# Calculated minimum direct gap, electron affinity and mean nearest-neighbour distance for films with (11-20) faces

This table covers minimum direct gap, electron affinity and mean nearest-neighbour distance for 7 films with (11-20) faces. The numbers come from calculations. They were run in VASP 6.6.1 with r2SCAN.

```
crystal,crystal structure,film,minimum direct gap (eV),electron affinity (eV),mean nearest-neighbour distance (Å)
Al3Ga2Sb5(11-20),R3m,6.5 Å,0.495,4.751,2.66
ZnAlSbTe(11-20),R3m,6.5 Å,0.941,4.470,2.62
In3AsP2(11-20),P3m1,6.3 Å,1.142,4.463,2.55
Al2SbAs(11-20),P3m1,10.4 Å,1.643,3.849,2.49
Zn2CdSe3(11-20),P3m1,6.1 Å,2.184,3.752,2.44
Al2CO(11-20),P-6m2,6.9 Å,2.960,2.663,1.92
ScAlN2(11-20),P3m1,5.0 Å,2.148,2.273,1.89
```

- The minimum direct gap tends to go against the mean nearest-neighbour distance. Crystals whose mean nearest-neighbour distance is larger mostly have a minimum direct gap that is smaller.
- Zn2CdSe3(11-20) and ScAlN2(11-20) break this trend. Zn2CdSe3(11-20) has the larger mean nearest-neighbour distance of the two, 2.44 Å against 1.89 Å. Yet its minimum direct gap is larger: 2.184 eV against 2.148 eV.
- The top value of the minimum direct gap belongs to Al2CO(11-20): 2.960 eV. The bottom value belongs to Al3Ga2Sb5(11-20): 0.495 eV.